For 7 crystals of space group P3m1 that contain sulfur, we calculated the density and lattice parameter a with HSE06, using VASP, and collect the results in the following table.

| crystal | density (g/cm³) | a (Å) |
|---|---|---|
| Hg3Se2S | 7.718 | 4.312 |
| Cd3Se2S | 5.244 | 4.283 |
| Cd2SeS | 5.119 | 4.257 |
| Mn5HgSe2S4 | 4.297 | 4.130 |
| MgS | 2.069 | 4.003 |
| Zn3Se2S | 4.841 | 3.966 |
| AlAgS2 | 4.500 | 3.517 |

In most cases, a larger lattice parameter a goes together with a higher density. Mn5HgSe2S4 is an exception to this trend: its lattice parameter a is larger than that of Zn3Se2S (4.130 Å against 3.966 Å), yet its density is lower (4.297 g/cm³ against 4.841 g/cm³). The tendency is broken again by MgS and AlAgS2. For MgS we find a larger lattice parameter a than for AlAgS2, namely 4.003 Å against 3.517 Å, and yet a density of 2.069 g/cm³, which is lower than the 4.500 g/cm³ found for AlAgS2.